Calculated maximum atomic spin moment and gap between filled and empty levels of point defects in crystals that contain vanadium

The table below gives the maximum atomic spin moment and gap between filled and empty levels of 6 point defects in crystals that contain vanadium. All values were obtained from LDA calculations carried out in CP2K 2026.2. Structural relaxation had been performed separately, using HSE06, before the properties were calculated.

```
crystal  crystal structure                                     defect  max. spin moment of an atom (μB)  gap between filled and empty levels (eV)
MgVO3                 Cmcm                  N-doped, cell of 40 atoms                             1.101                                       0.1
Ca2VO3                C2/m                 Ti-doped, cell of 48 atoms                             2.710                                       0.1
YVO4                I4_1/a                  P-doped, cell of 24 atoms                             0.655                                       0.3
Mg2V2O7               C2/m  O vacancy (2-fold site), cell of 32 atoms                             0.829                                       0.3
LaVO4               P2_1/c                  P-doped, cell of 24 atoms                             0.673                                       0.3
ScVO4               I4_1/a                 In-doped, cell of 24 atoms                             0.642                                       0.4
```

Crystals with a larger gap between filled and empty levels generally have a smaller maximum atomic spin moment. Of the crystals considered, Ti-doped Ca2VO3 has the largest maximum atomic spin moment, at 2.710 μB, whereas In-doped ScVO4, at 0.642 μB, has the smallest.